### Computed bulk modulus, Grüneisen parameter and effective hole mass for crystals that contain arsenic

Below are 10 crystals that contain arsenic. The bulk modulus, Grüneisen parameter and effective hole mass shown for them are PBEsol results from VASP 6.6.1.

| crystal | structure | bulk modulus (GPa) | Grüneisen parameter at 300 K | hole mass (mₑ) |
|---|---|---|---|---|
| KZnAs | P6_3/mmc | 35 | 1.23 | 0.080 |
| Li4Zn4As3P | P-43m | 63 | 1.34 | 0.145 |
| Li2Zn2AsP | P-4m2 | 65 | 1.34 | 0.184 |
| GaAl3As4 | P-43m | 72 | 0.58 | 0.195 |
| Al3InAs4 | Pm | 68 | 0.56 | 0.215 |
| AlBAs2 | R3m | 90 | 0.75 | 0.219 |
| BAs | zinc blende | 141 | 0.80 | 0.230 |
| ScGaAsP | R3m | 66 | 0.17 | 0.280 |
| PbAs2O6 | P-31m | 124 | 1.03 | 0.611 |
| BiAsO4 | I4_1/a | 140 | 1.49 | 1.021 |

- BAs has the highest bulk modulus here, 141 GPa. KZnAs has the lowest, 35 GPa.
- The effective hole mass and the bulk modulus tend to move together. A larger effective hole mass usually comes with a higher bulk modulus. There can be exceptions.
- ScGaAsP and GaAl3As4 break the pattern. The effective hole mass of ScGaAsP is larger: 0.280 mₑ against 0.195 mₑ. But its bulk modulus is lower: 66 GPa against 72 GPa.
- Take the 3 crystals that contain zinc as one group. Their bulk modulus averages 54 GPa. Everything else averages 100 GPa.